Calculated surface energy, ionisation energy and electron affinity for films that contain oxygen

What follows are calculated surface energy, ionisation energy and electron affinity for 13 films that contain oxygen. I did the calculations in Quantum ESPRESSO 7.5 at the PBEsol level.

| crystal | crystal structure | film | surface energy (J/m²) | ionisation energy (eV) | electron affinity (eV) |
|---|---|---|---|---|---|
| SiO2(110) | I-42d | 5.3 Å | 1.212 | 7.5 | 3.3 |
| Ga2O3(0001) | R-3c | 6.7 Å | 1.019 | 7.2 | 4.1 |
| GaAgO2(11-20) | P3m1 | 6.3 Å | 0.210 | 6.2 | 5.3 |
| ZnO(10-10) | wurtzite | 5.6 Å | 0.914 | 5.9 | 4.6 |
| YAuO2(10-10) | P6_3/mmc | 12.2 Å | 0.731 | 5.6 | 3.0 |
| HfO2(100) | P4_2/nmc | 16.0 Å | 1.426 | 5.5 | 1.8 |
| Ag2GeO3(100) | Pmmn | 6.1 Å | 0.618 | 5.4 | 5.3 |
| Sb2O3(001) | Pccn | 10.8 Å | 0.781 | 5.4 | 3.5 |
| Mg4ZnO5(010) | Immm | 6.3 Å | 0.953 | 5.0 | 2.3 |
| Y2ScAlO6(11-20) | P-6m2 | 5.3 Å | 1.259 | 4.9 | 1.9 |
| YZnPO(11-20) | R-3m | 7.7 Å | 1.058 | 4.2 | 2.8 |
| SrNiO3(10-10) | P6_3mc | 18.5 Å | 0.631 | 4.2 | 3.1 |
| La2FeS2O2(010) | C2/m | 3.9 Å | 0.854 | 3.0 | 2.8 |

I averaged the electron affinity separately: 2.6 eV for the 3 crystals that contain yttrium, and 3.6 eV for the rest. I see a general trend: a higher surface energy usually comes with a smaller electron affinity. Compare Ga2O3(0001) with YAuO2(10-10). The surface energy of Ga2O3(0001) is 1.019 J/m², that of YAuO2(10-10) 0.731 J/m², but the electron affinity of Ga2O3(0001), 4.1 eV, is larger than that of YAuO2(10-10), 3.0 eV. The same happens with ZnO(10-10) and SrNiO3(10-10). The surface energy is 0.914 J/m² for ZnO(10-10) and 0.631 J/m² for SrNiO3(10-10), so the surface energy of ZnO(10-10) is higher, and still the electron affinity of ZnO(10-10) (4.6 eV) is larger than that of SrNiO3(10-10) (3.1 eV).